For 18 crystals that contain sodium, density and mean nearest-neighbour distance were calculated with PET-OMat-S+D3(BJ) using UPET and are tabulated below. The formula alone gives the mean atomic mass. It is not a calculated result.

```
crystal     structure  density (g/cm³)  mean nearest-neighbour distance (Å)  mean atomic mass (u)
Na2S3          Cmc2_1            2.335                                 2.41                    28
Na2VNO6           R32            2.481                                 1.64                    21
BaNa4N2      I4_1/amd            2.848                                 2.43                    37
Na2BrCl          R-3m            2.835                                 2.84                    40
Na2ZnSi2O6       Fdd2            3.091                                 1.77                    24
Na2LaLuS4        C2/m            4.468                                 2.75                    61
NaInSe2         I-42d            4.174                                 2.66                    74
NaCO2          P2_1/c            2.358                                 1.53                    17
Na3LiGe4         Pnma            3.392                                 2.74                    46
Na3PS4          I-43m            2.352                                 2.34                    29
NaCl        CsCl type            2.399                                 2.97                    29
Na2La2NCl5     I4/mmm            3.157                                 2.74                    52
Cs2NaYCl6       Fm-3m            3.180                                 2.87                    59
NaBiS2           R-3m            5.299                                 2.84                    74
KNa2CuO2         I4mm            3.015                                 2.11                    30
NaCl        NiAs type            2.188                                 2.82                    29
Na3VO4          I-42m            2.559                                 1.95                    23
Cs2NaBiCl6      Fm-3m            3.675                                 2.93                    71
```

A higher mean atomic mass tends to go with a larger mean nearest-neighbour distance, with some exceptions. Compared with NaCl (CsCl type), NaInSe2 has the higher mean atomic mass (74 u against 29 u), yet its mean nearest-neighbour distance of 2.66 Å is smaller than the 2.97 Å of NaCl (CsCl type). The mean nearest-neighbour distance ranges from 1.53 Å for NaCO2 to 2.97 Å for NaCl (CsCl type).